**Worked example: density of states near the Fermi level and work function of films that contain iridium**

This exercise uses 8 films that contain iridium. Their density of states near the Fermi level and work function come from calculations with WC in GPAW. Before these calculations, the structures had been relaxed with PBE.

```
crystal          crystal structure                     film  DOS within 0.2 eV of the Fermi level (states/eV per atom)  work function (eV)
IrWO4(010)                    Cmmm                   10.1 Å                                                       0.41                5.01
Co2PtIrSi4(001)                  –   9 Å, Pt at the surface                                                       0.43                4.91
Co2PdIrSi4(001)                  –   9 Å, Pd at the surface                                                       0.45                4.73
Co2IrRuSi4(001)                  –   9 Å, Ru at the surface                                                       0.51                4.60
NiIrSiGe(100)               Pmn2_1                    7.1 Å                                                       0.54                4.80
IrSn4(110)                    Ccce                    5.6 Å                                                       0.56                4.34
IrMo(100)                     Pmma                   13.4 Å                                                       0.78                4.87
Co5Ir2(0001)                     –  14 Å, Ir at the surface                                                       1.06                5.66
```

The work function ranges from 4.34 eV for IrSn4(110) to 5.66 eV for Co5Ir2(0001). Sort the crystals by density of states near the Fermi level. The work function then rises and falls without a clear trend.